The values in the following table are the bulk modulus, Young's modulus, mean nearest-neighbour distance and maximum zone-centre phonon frequency without LO shift of 13 crystals of space group Amm2. I obtained them from SevenNet-0 calculations carried out in SevenNet 0.13.0.

| crystal | bulk modulus (GPa) | Young's modulus (GPa) | mean nearest-neighbour distance (Å) | max. phonon at Γ, no LO shift (cm⁻¹) |
|---|---|---|---|---|
| Zr3TiSe8 | 17.32 | 22 | 2.589 | 265.1 |
| Ag2Au2TeSe | 28.02 | 17 | 2.633 | 175.4 |
| Mg2SeSO8 | 58.51 | 95 | 1.651 | 1129.2 |
| Y2Zr3Al3 | 67.03 | 38 | 2.971 | 277.9 |
| Al2GaBAs3N | 75.95 | 81 | 2.022 | 607.0 |
| Si15C | 87.26 | 109 | 2.253 | 573.7 |
| ZrHf3Se8 | 94.97 | 48 | 2.727 | 188.9 |
| CaZr2PbO6 | 99.57 | 118 | 2.128 | 742.0 |
| Ti3Al8W | 105.31 | 42 | 2.707 | 284.5 |
| Ti3NbSi8 | 135.41 | 116 | 2.513 | 369.3 |
| Nb2VRu3Si3 | 214.24 | 123 | 2.503 | 438.1 |
| Nb3Mo2C2N3 | 281.29 | 334 | 2.219 | 617.7 |
| Nb3Mo2CN4 | 296.49 | 336 | 2.225 | 533.9 |

On the whole, the mean nearest-neighbour distance is smaller where the maximum zone-centre phonon frequency without LO shift is higher. Y2Zr3Al3 has a higher maximum zone-centre phonon frequency without LO shift than Ag2Au2TeSe (277.9 cm⁻¹ against 175.4 cm⁻¹), yet its mean nearest-neighbour distance is larger: 2.971 Å against 2.633 Å. Likewise, Ti3Al8W runs against the tendency when set beside Zr3TiSe8: its maximum zone-centre phonon frequency without LO shift is higher (284.5 cm⁻¹ against 265.1 cm⁻¹), while its mean nearest-neighbour distance is larger (2.707 Å against 2.589 Å). I find the largest mean nearest-neighbour distance for Y2Zr3Al3 and the smallest for Mg2SeSO8, at 2.971 Å and 1.651 Å respectively.